For this entry we calculated the minimum direct gaps of 14 crystals of three elements, using r2SCAN as implemented in VASP. The atomic positions and cell shapes used here were obtained earlier with PBEsol. Unlike the other columns, the mean atomic mass is simply worked out from the formula.

```json
[
  {"crystal": "AlBN2 (P3m1)", "mean atomic mass (u)": 16.45, "minimum direct gap (eV)": 5.53},
  {"crystal": "MgSiO3 (Pnma)", "mean atomic mass (u)": 20.08, "minimum direct gap (eV)": 6.81},
  {"crystal": "NaMgF3 (cubic perovskite)", "mean atomic mass (u)": 20.86, "minimum direct gap (eV)": 7.44},
  {"crystal": "Sc3Al2N5 (Immm)", "mean atomic mass (u)": 25.89, "minimum direct gap (eV)": 1.54},
  {"crystal": "Si3SnO8 (R3m)", "mean atomic mass (u)": 27.58, "minimum direct gap (eV)": 3.92},
  {"crystal": "ZrSiO4 (F-43m)", "mean atomic mass (u)": 30.55, "minimum direct gap (eV)": 5.46},
  {"crystal": "CaZnO2 (P3m1)", "mean atomic mass (u)": 34.36, "minimum direct gap (eV)": 2.12},
  {"crystal": "AlGa5N6 (Cm)", "mean atomic mass (u)": 38.30, "minimum direct gap (eV)": 2.71},
  {"crystal": "Ga3BP4 (R3m)", "mean atomic mass (u)": 42.98, "minimum direct gap (eV)": 1.00},
  {"crystal": "AlInS3 (P6_3/mmc)", "mean atomic mass (u)": 47.60, "minimum direct gap (eV)": 1.84},
  {"crystal": "Al2GaAs3 (P3m1)", "mean atomic mass (u)": 58.08, "minimum direct gap (eV)": 1.58},
  {"crystal": "Rb4ZrSe4 (P-43m)", "mean atomic mass (u)": 83.22, "minimum direct gap (eV)": 3.17},
  {"crystal": "MgZnTe2 (R3m)", "mean atomic mass (u)": 86.22, "minimum direct gap (eV)": 1.92},
  {"crystal": "NaAuTe4 (P2/c)", "mean atomic mass (u)": 121.73, "minimum direct gap (eV)": 0.63}
]
```

Where the minimum direct gap is larger, the mean atomic mass is usually lower. An exception to watch for is Rb4ZrSe4. Its minimum direct gap of 3.17 eV is above the 1.54 eV of Sc3Al2N5, and still its mean atomic mass (83.22 u) is higher than that of Sc3Al2N5 (25.89 u). We see the same kind of break with MgZnTe2 and Ga3BP4 too. For minimum direct gap, MgZnTe2 has 1.92 eV and Ga3BP4 has 1.00 eV, so the minimum direct gap of MgZnTe2 is larger. For mean atomic mass, however, MgZnTe2 has 86.22 u and Ga3BP4 has 42.98 u, which means the mean atomic mass of MgZnTe2 is higher. For the 3 entries that contain silicon, the mean minimum direct gap comes to 5.40 eV. For all other entries it is 2.68 eV.